# Calculated band gaps of crystals with the spinel structure

Here we have calculated the band gaps for 13 crystals with the spinel structure, using HSE06@PBE as the method and GPAW as the program, and collected the results in a table. For these calculations we started from crystal structures that had been relaxed with PBE. The mean atomic mass in the table is not a result of the calculations. It follows directly from the chemical formula.

<table>
<tr><th>crystal</th><th>mean atomic mass (u)</th><th>band gap (eV)</th></tr>
<tr><td>In2HgS4</td><td>79.78</td><td>1.2</td></tr>
<tr><td>Na2WSe4</td><td>77.96</td><td>2.1</td></tr>
<tr><td>Lu2CdS4</td><td>84.37</td><td>2.2</td></tr>
<tr><td>Zn2SnO4</td><td>44.78</td><td>2.2</td></tr>
<tr><td>Ge2SiN4</td><td>32.77</td><td>2.8</td></tr>
<tr><td>MgRh2O4</td><td>42.02</td><td>2.9</td></tr>
<tr><td>CaY2S4</td><td>49.45</td><td>3.6</td></tr>
<tr><td>ZnGa2O4</td><td>38.40</td><td>4.0</td></tr>
<tr><td>MgGa2O4</td><td>32.54</td><td>4.7</td></tr>
<tr><td>K2WO4</td><td>46.58</td><td>6.4</td></tr>
<tr><td>Na2WO4</td><td>41.97</td><td>6.5</td></tr>
<tr><td>Li2WO4</td><td>37.39</td><td>6.6</td></tr>
<tr><td>MgAl2O4</td><td>20.32</td><td>6.8</td></tr>
</table>

In most cases, the crystal with the higher mean atomic mass of a pair is also the one whose band gap is smaller, so one property tends to fall as the other rises. Not every pair follows the trend, however. K2WO4 has a higher mean atomic mass than Ge2SiN4, with 46.58 u compared with 32.77 u, but its band gap of 6.4 eV is larger than the 2.8 eV of Ge2SiN4. The series Li2WO4 6.6 eV, Na2WO4 6.5 eV, K2WO4 6.4 eV, in which a single element moves down its group, shows a band gap that decreases step by step. Reading down the column, we find that the band gap is largest for MgAl2O4, at 6.8 eV, and smallest for In2HgS4, at 1.2 eV. The mean band gap is 5.0 eV for the 8 crystals that contain oxygen and 2.4 eV for the crystals that remain.